Summary of calculated outward shift of the neighbours, density of states near the Fermi level and maximum shift of a host atom in point defects in crystals that contain arsenic

This table covers 9 point defects in crystals that contain arsenic. The outward shift of the neighbours, density of states near the Fermi level and maximum shift of a host atom shown for each were computed with PBEsol, and the runs were done in VASP.

| crystal | crystal structure | defect | mean outward shift of neighbours (Å) | DOS within 0.4 eV of the Fermi level (states/eV per atom) | max. shift of a host atom (Å) |
|---|---|---|---|---|---|
| GaIn5As6 | Amm2 | In vacancy (next to 6 As, 1 Ga and 1 In), cell of 23 atoms | -0.214 | 0.349 | 1.00 |
| CuAsS | Pnma | S vacancy, cell of 23 atoms | 0.261 | 0.111 | 0.51 |
| Ga2AsN | P3m1 | Ga vacancy (4-fold site), cell of 35 atoms | 0.101 | 0.151 | 0.45 |
| ZrHfAs4 | Pmn2_1 | Zr vacancy, cell of 23 atoms | -0.033 | 0.319 | 0.20 |
| SbAs | R3m | As vacancy, cell of 31 atoms | -0.189 | 0.314 | 0.19 |
| LaAs | rock salt | As vacancy, cell of 53 atoms | 0.108 | 0.219 | 0.11 |
| Mo5As4 | I4/m | As vacancy, cell of 26 atoms | 0.019 | 0.582 | 0.10 |
| Mn2As | P4/nmm | Mn vacancy (12-fold site), cell of 23 atoms | -0.024 | 0.750 | 0.09 |
| YAs | rock salt | Y vacancy, cell of 31 atoms | 0.009 | 0.277 | 0.03 |

Crystals with a higher density of states near the Fermi level mostly have a smaller outward shift of the neighbours, though the trend is not strict. The trend does not hold for the As vacancy in Mo5As4 and the As vacancy in SbAs. With 0.582 states/eV per atom against 0.314 states/eV per atom, the As vacancy in Mo5As4 has the higher density of states near the Fermi level, and still its outward shift of the neighbours, at 0.019 Å, is larger than that of the As vacancy in SbAs, at -0.189 Å.